Crystals of two elements: band gaps

The band gaps in this table were calculated for 10 crystals of two elements with PBE0. The calculations were run in VASP 6.6.1. Before these calculations, the structures were relaxed with rev-vdW-DF2. The mean atomic mass is taken from the formula of each crystal, not from the calculations.

```
crystal         band gap (eV)  mean atomic mass (u)
ZnCl2 (R-3m)              6.4                  45.4
BN (P6_3/mmc)             5.6                  12.4
ClF3 (Cmc2_1)             5.4                  23.1
InCl3 (P2_1/c)            5.1                  55.3
NiCl2 (R-3m)              4.8                  43.2
InBr3 (P2_1/c)            4.2                  88.6
IF3 (Cmc2_1)              4.1                  46.0
InI3 (P2_1/c)             3.6                 123.9
PbO (Pmn2_1)              3.3                 111.6
Sn5O6 (P2_1/c)            3.1                  62.7
```

ZnCl2 shows the largest band gap in the table (6.4 eV), while the smallest belongs to Sn5O6 (3.1 eV). As a rule, though with some exceptions, the crystals with the higher mean atomic masses have the smaller band gaps. For ZnCl2 (mean atomic mass 45.4 u, band gap 6.4 eV) and ClF3 (mean atomic mass 23.1 u, band gap 5.4 eV), the tendency fails: the higher mean atomic mass belongs to ZnCl2, yet its band gap is larger. A further case of this kind is InI3 compared with Sn5O6. Although InI3 has the higher mean atomic mass of the two, at 123.9 u against 62.7 u, its band gap is larger, at 3.6 eV against 3.1 eV. A similar mean atomic mass does not mean a similar band gap here: ZnCl2 and IF3 have mean atomic masses of 45.4 u and 46.0 u, but band gaps of 6.4 eV and 4.1 eV. The series InCl3 5.1 eV, InBr3 4.2 eV, InI3 3.6 eV replaces one element by the next heavier one in its group, and the band gap decreases each time.